## Densities of states near the Fermi level of selected crystals that contain gallium

The table below lists densities of states near the Fermi level for 15 crystals that contain gallium, calculated with LAK in VASP 6.6.1. All calculations use structures relaxed previously with PBE. The mean atomic mass is not a calculated result. It follows directly from the formula.

\begin{tabular}{lrr}
\hline
crystal & mean atomic mass (u) & DOS within 0.2 eV of the Fermi level (states/eV per atom) \\
\hline
Ta2Ga (P6\_3/mmc) & 144 & 0.636 \\
ZnGa2Ir2 (I4/mmm) & 118 & 0.478 \\
GaAuTeS (R3m) & 107 & 0.086 \\
GaIn2SbAs2 (P3m1) & 95 & 0.051 \\
GaInSbP (Pm) & 84 & 0.029 \\
HfGa5Co (P4/mmm) & 84 & 0.328 \\
GaCu6Bi (P-6m2) & 82 & 0.288 \\
GaIn4As3N2 (R3m) & 78 & 0.114 \\
GaNiCuPd (F-43m) & 75 & 0.523 \\
Ga2InBAs4 (P3m1) & 71 & 0.042 \\
Ga4SbAs2N (Pm) & 71 & 0.076 \\
GaNi2As (Pmc2\_1) & 66 & 0.337 \\
Ga4As3N (R3m) & 65 & 0.064 \\
Ti2Ga (P6\_3/mmc) & 55 & 1.017 \\
Ga2PN (R3m) & 46 & 0.041 \\
\hline
\end{tabular}

Of all entries, Ti2Ga has the highest density of states near the Fermi level, at 1.017 states/eV per atom. GaInSbP has the lowest, at 0.029 states/eV per atom. Sorted by mean atomic mass, the density of states near the Fermi level values are scattered without a clear pattern.